**Calculated bulk modulus, lattice parameter a, transverse speed of sound and shear modulus of crystals with the Heusler structure that contain ruthenium**

Below are the bulk modulus, lattice parameter a, transverse speed of sound and shear modulus of 10 crystals with the Heusler structure that contain ruthenium, as calculated using r2SCAN in the unnamed code.

| crystal | bulk modulus (GPa) | a (Å) | transverse speed of sound (km/s) | shear modulus (GPa) |
|---|---|---|---|---|
| VRuGe2 | 173 | 6.10 | 1.4 | 15.86 |
| PaInRu2 | 183 | 6.65 | 1.7 | 37.17 |
| Al2NiRu | 199 | 5.85 | 3.8 | 100.79 |
| Al2CoRu | 208 | 5.82 | 4.2 | 128.31 |
| FeRu2Sn | 218 | 6.18 | 3.1 | 100.99 |
| Al2RhRu | 220 | 5.95 | 4.0 | 132.03 |
| RuWGe2 | 221 | 6.13 | 1.6 | 33.62 |
| AlGaRu2 | 225 | 5.98 | 3.5 | 112.84 |
| TiAlRu2 | 226 | 6.05 | 3.5 | 100.88 |
| AlRu2Mo | 262 | 6.08 | 3.2 | 97.80 |

Broadly, lattice parameter a and transverse speed of sound move in opposite directions: where the lattice parameter a is larger, the transverse speed of sound is usually lower. This does not hold for every pair. PaInRu2 has the larger lattice parameter a (6.65 Å against 6.10 Å for VRuGe2), yet its transverse speed of sound is higher: 1.7 km/s against 1.4 km/s. The 6 crystals that contain aluminium have a mean lattice parameter a of 5.96 Å, against 6.26 Å for the remainder. PaInRu2 shows the largest lattice parameter a in the table, at 6.65 Å, whilst Al2CoRu shows the smallest, at 5.82 Å. The lattice parameter a hardly differs between VRuGe2 and AlRu2Mo (6.10 Å, 6.08 Å), whereas the transverse speed of sound does (1.4 km/s, 3.2 km/s).